Bulk modulus and maximum zone-centre phonon frequency without LO shift for crystals of space group P3m1 that contain arsenic

The table gives bulk modulus and maximum zone-centre phonon frequency without LO shift for 18 crystals of space group P3m1 that contain arsenic, calculated with GFN1-xTB in tblite 0.8.0.

```
crystal      bulk modulus (GPa)  max. phonon at Γ, no LO shift (cm⁻¹)
B2AsN                    231.14                                   906
Al3AsP2                   69.44                                   414
Al6AsP5                   69.05                                   431
Al4Ga2As5N                67.53                                   558
Ga3AsP2                   64.88                                   328
Al2Ga4As5N                64.56                                   437
GaInAsP                   64.46                                   320
In4AsP3                   63.70                                   346
Al2GaAs3                  63.49                                   348
In3AsP2                   62.29                                   337
Al2Ga4As5P                60.98                                   348
Ga2InAs3                  59.20                                   246
Al2Ga4SbAs5               59.17                                   334
Ga5InAs6                  58.74                                   257
Ga5InSbAs5                58.48                                   256
In4As3P                   56.43                                   335
Ga6SbAs5                  56.21                                   246
Ga3AlAs4                  54.51                                   329
```

- The tendency is for the maximum zone-centre phonon frequency without LO shift to be higher in crystals whose bulk modulus is higher.
- Not every pair follows the tendency. Ga3AsP2 has a higher bulk modulus than Al2Ga4As5P (64.88 GPa and 60.98 GPa), but its maximum zone-centre phonon frequency without LO shift is lower (328 cm⁻¹ and 348 cm⁻¹).
- The bulk modulus decreases step by step in Al3AsP2 69.44 GPa, Ga3AsP2 64.88 GPa, In3AsP2 62.29 GPa, a series in which one element descends one group.
- At the top of the range in bulk modulus stands B2AsN, with 231.14 GPa. At the bottom stands Ga3AlAs4, with 54.51 GPa.
- The 3 crystals that contain nitrogen have a mean bulk modulus of 121.08 GPa. The others average 61.40 GPa.